I've put the band gaps of 12 crystals with the wurtzite structure into the table below. The figures come from r2SCAN calculations run in Quantum ESPRESSO. For the geometries, I used structures that had been relaxed with PBEsol beforehand. The mean atomic mass follows from the formula alone and needs no calculation of this kind.

| crystal | mean atomic mass (u) | band gap (eV) |
|---|---|---|
| BeO | 12.51 | 8.400 |
| SiC | 20.05 | 2.683 |
| MgO | 20.15 | 4.090 |
| BP | 20.89 | 1.194 |
| AlP | 28.98 | 2.298 |
| MnS | 43.50 | 0.977 |
| CuCl | 49.50 | 1.184 |
| MoN | 54.98 | 0.000 |
| AgCl | 71.66 | 1.542 |
| CdS | 72.23 | 1.524 |
| HgO | 108.29 | 0.000 |
| AuCl | 116.21 | 0.254 |

Broadly, the larger the band gap, the lower the mean atomic mass, though the rule is not strict. AgCl goes against this: its band gap is larger than that of MnS (1.542 eV against 0.977 eV), yet its mean atomic mass is higher (71.66 u against 43.50 u). Split the table into the 3 crystals that contain oxygen and the rest, and the mean band gap is 4.163 eV in the first group and 1.295 eV in the second.